Below: Fermi velocity and density of states near the Fermi level for 14 crystals of two elements, as calculated with WC in FLEUR. Before these runs, the structures had been relaxed using PBE. Mean atomic mass was not a result of the runs. It was worked out from each formula.

| crystal | structure | mean atomic mass (u) | mean Fermi velocity (×10⁵ m/s) | DOS within 0.2 eV of the Fermi level (states/eV per atom) |
|---|---|---|---|---|
| AuPt | CsCl type | 196.03 | 4.28 | 0.8 |
| GePb | P-3m1 | 139.91 | 7.28 | 0.6 |
| GaBi | NiAs type | 139.35 | 9.33 | 0.6 |
| HoSe | rock salt | 121.95 | 0.31 | 8.5 |
| LaY | R-3m | 113.91 | 3.28 | 1.3 |
| NbMo | Cmmm | 94.43 | 7.56 | 0.6 |
| Fe3Pt | Cu3Au type | 90.65 | 3.08 | 1.1 |
| Zr2Cu | I4/mmm | 82.00 | 3.97 | 0.6 |
| LiCd | Fd-3m | 59.67 | 10.03 | 0.3 |
| Fe2Co | Fmmm | 56.87 | 3.75 | 0.7 |
| NbN | zinc blende | 53.46 | 3.73 | 0.7 |
| NbC | WC type | 52.46 | 3.61 | 0.8 |
| VS | NiAs type | 41.50 | 3.46 | 0.8 |
| Al3Cu | I4/mmm | 36.12 | 12.77 | 0.3 |

Of the crystals in the table, Al3Cu had the highest Fermi velocity (12.77 ×10⁵ m/s) and HoSe the lowest Fermi velocity (0.31 ×10⁵ m/s). In most cases, a crystal with a higher density of states near the Fermi level showed a lower Fermi velocity. Against this tendency, the Fermi velocity of AuPt (4.28 ×10⁵ m/s) was higher than that of NbN (3.73 ×10⁵ m/s), even though AuPt had the higher density of states near the Fermi level (0.8 states/eV per atom against 0.7 states/eV per atom).